# Density and effective hole mass of crystals of space group P3m1 that contain selenium

For 11 crystals of space group P3m1 that contain selenium, the density and effective hole mass were calculated with PBE using the unnamed code. The values are given below.

```json
[
  {"crystal": "Mg2Pb2TeSe3", "density (g/cm³)": 4.9, "hole mass (mₑ)": 1.04},
  {"crystal": "Mg3Cd3Se2S4", "density (g/cm³)": 3.7, "hole mass (mₑ)": 0.56},
  {"crystal": "Mg2Zn3CdSe5S", "density (g/cm³)": 4.3, "hole mass (mₑ)": 0.44},
  {"crystal": "Mg2Zn2TeSe3", "density (g/cm³)": 4.2, "hole mass (mₑ)": 0.44},
  {"crystal": "Zn4Be4SeS7", "density (g/cm³)": 3.5, "hole mass (mₑ)": 0.43},
  {"crystal": "Zn4Cd4SeS7", "density (g/cm³)": 4.5, "hole mass (mₑ)": 0.42},
  {"crystal": "Mg2ZnCd3Se5S", "density (g/cm³)": 4.5, "hole mass (mₑ)": 0.34},
  {"crystal": "Zn3Cd3Se2S4", "density (g/cm³)": 4.7, "hole mass (mₑ)": 0.33},
  {"crystal": "Zn3HgSeS3", "density (g/cm³)": 5.3, "hole mass (mₑ)": 0.30},
  {"crystal": "Zn3Cd3Se5S", "density (g/cm³)": 5.1, "hole mass (mₑ)": 0.29},
  {"crystal": "Zn2CdSe3", "density (g/cm³)": 5.2, "hole mass (mₑ)": 0.25}
]
```

A higher density mostly goes together with a smaller effective hole mass in this table. A counterexample is given by Mg2Pb2TeSe3 and Zn4Be4SeS7. Although Mg2Pb2TeSe3 has the higher density (4.9 g/cm³ against 3.5 g/cm³), a larger effective hole mass is obtained for it (1.04 mₑ against 0.43 mₑ). In terms of density, Zn3HgSeS3 comes out on top with 5.3 g/cm³, and Zn4Be4SeS7 at the bottom with 3.5 g/cm³.